The table lists the surface energy, work function, mean nearest-neighbour distance and band gap of 9 films with (110) faces that contain phosphorus, calculated with r2SCAN in the unnamed code.

| crystal | crystal structure | film | surface energy (J/m²) | work function (eV) | mean nearest-neighbour distance (Å) | band gap (eV) |
|---|---|---|---|---|---|---|
| CuP2(110) | P2_1/c | 7.1 Å | 0.8 | 4.685 | 2.229 | 0.000 |
| IrGeP(110) | Pmn2_1 | 10.1 Å | 1.4 | 4.914 | 2.327 | 0.000 |
| WP2(110) | C2/m | 8.7 Å | 1.4 | 4.969 | 2.370 | 0.000 |
| Au2PbP2(110) | Cmcm | 12.7 Å | 0.4 | 4.594 | 2.404 | 0.000 |
| ScAl2GaP4(110) | P4/mmm | 5.2 Å | 0.5 | 4.763 | 2.450 | 0.000 |
| NbP(110) | I4_1md | 4.7 Å | 2.1 | 4.612 | 2.490 | 0.000 |
| LaIrP(110) | I4_1md | 8.7 Å | 1.1 | 3.381 | 2.541 | 0.000 |
| In3AsP2(110) | P4mm | 11.3 Å | 0.4 | 4.358 | 2.578 | 0.000 |
| Sr2SnBiP2(110) | P4mm | 12.6 Å | 0.4 | 3.736 | 2.685 | 0.000 |

Crystals with a larger mean nearest-neighbour distance mostly have a smaller work function. WP2(110) breaks the pattern relative to CuP2(110). Its mean nearest-neighbour distance is larger (2.370 Å against 2.229 Å), and still its work function is larger (4.969 eV against 4.685 eV). The mean nearest-neighbour distance peaks at 2.685 Å for Sr2SnBiP2(110) and bottoms out at 2.229 Å for CuP2(110).